### Minimum optical phonon frequency and elastic constant C12 of crystals of space group R-3m that contain oxygen

All of the numbers in the following table come from calculations with PBE, run in the unnamed code. They give the minimum optical phonon frequency and elastic constant C12 of 8 crystals of space group R-3m that contain oxygen.

```
crystal   min. optical phonon at Γ (cm⁻¹)  C12 (GPa)
AgBiO2                               30.2       53.8
Mg4ZnO5                             102.6       82.9
LiAg3O2                              66.3       61.2
RbKCu2O3                           -137.4       59.0
Mg3Zn2O5                             91.7       92.8
RbKCd2O3                           -168.2       28.8
InAg3O2                              31.7       34.4
CsS2O6                             -487.5       49.0
```

The elastic constant C12 and the minimum optical phonon frequency generally go up together here: where the elastic constant C12 is higher, the minimum optical phonon frequency is usually higher too. The comparison of RbKCu2O3 with InAg3O2 goes against the trend. Although RbKCu2O3 has the higher elastic constant C12 of the two, 59.0 GPa rather than 34.4 GPa, its minimum optical phonon frequency is lower: -137.4 cm⁻¹ against 31.7 cm⁻¹. In this table a negative phonon frequency should be read as an imaginary one. When a structure has an imaginary frequency, it is not stable in this form.